# Computed density, mean nearest-neighbour distance and density of states near the Fermi level of crystals of space group Cmmm

For 16 crystals of space group Cmmm, the density, mean nearest-neighbour distance and density of states near the Fermi level were computed with the unnamed code using r2SCAN. The values are collected in the table below. The column for mean atomic mass stands apart from the others, being derived from the formula rather than calculated.

| crystal | mean atomic mass (u) | density (g/cm³) | mean nearest-neighbour distance (Å) | DOS within 0.2 eV of the Fermi level (states/eV per atom) |
|---|---|---|---|---|
| TaW7 | 183.5 | 18.910 | 2.7377 | 0.367 |
| Ta5Mo | 166.8 | 15.735 | 2.7998 | 1.067 |
| AlW7 | 164.2 | 17.311 | 2.7198 | 0.409 |
| Ta2Ag | 156.6 | 14.753 | 2.7730 | 0.833 |
| RuW | 142.5 | 16.007 | 2.6184 | 0.439 |
| GaAu | 133.3 | 11.888 | 2.6158 | 0.249 |
| Ta2SiGe | 115.7 | 11.913 | 2.5842 | 0.398 |
| BiSbTe2O2 | 103.0 | 7.168 | 2.4458 | 0.327 |
| Ta2S5 | 74.6 | 5.041 | 2.3815 | 0.502 |
| Pd2Ru3Si3Ge2 | 74.6 | 9.168 | 2.5705 | 0.286 |
| Zr3TaC4 | 62.8 | 8.350 | 2.2951 | 0.195 |
| ZrHfTi2N4 | 52.7 | 8.103 | 2.1982 | 0.410 |
| Al4Ni3Ag | 49.0 | 6.363 | 2.5246 | 0.314 |
| WSiO4 | 46.0 | 8.183 | 1.8067 | 0.223 |
| Al7Ru | 36.2 | 4.019 | 2.7278 | 0.450 |
| S | 32.1 | 3.140 | 2.5585 | 0.431 |

Where the mean nearest-neighbour distance is larger, the mean atomic mass is usually higher too. The tendency is not without exceptions. Thus Al7Ru has a larger mean nearest-neighbour distance than BiSbTe2O2 (2.7278 Å against 2.4458 Å), yet its mean atomic mass is lower: 36.2 u compared with 103.0 u. A further exception is provided by S and Zr3TaC4. Although S has the larger mean nearest-neighbour distance (2.5585 Å against 2.2951 Å), its mean atomic mass is lower than that of Zr3TaC4 (32.1 u against 62.8 u).